Calculations with PBE in VASP 6.6.1 yield the formation energy, Drude plasma energy and density of states near the Fermi level for 7 crystals that contain hafnium. These values make up the table.

| crystal | structure | formation energy (eV/atom) | Drude plasma energy (eV) | DOS within 0.2 eV of the Fermi level (states/eV per atom) |
|---|---|---|---|---|
| HfTaNbN3 | I4mm | −1.2256 | 8.15 | 0.3 |
| HfNbCrN3 | I4mm | −1.0765 | 6.16 | 0.4 |
| HfPtRuSi2 | I-4m2 | −0.7779 | 4.88 | 0.4 |
| Hf2NbC2N | I4mm | −1.1529 | 5.73 | 0.3 |
| Hf2TiCN2 | Imm2 | −1.5174 | 6.08 | 0.3 |
| Zr2HfC3 | I4/mmm | −0.9516 | 3.00 | 0.1 |
| HfCrWC3 | P3m1 | −0.2464 | 2.99 | 0.3 |

Of all crystals in the table, HfTaNbN3 has the highest Drude plasma energy, at 8.15 eV. The lowest Drude plasma energy belongs to HfCrWC3, at 2.99 eV. Crystals with a higher Drude plasma energy tend to have a lower formation energy. One exception is HfTaNbN3. Its Drude plasma energy of 8.15 eV exceeds the 6.08 eV of Hf2TiCN2, but its formation energy (−1.2256 eV/atom) is higher than that of Hf2TiCN2 (−1.5174 eV/atom). With a Drude plasma energy of 3.00 eV, Zr2HfC3 is close to HfCrWC3 at 2.99 eV. Its formation energy of −0.9516 eV/atom, however, lies well apart from the −0.2464 eV/atom of HfCrWC3.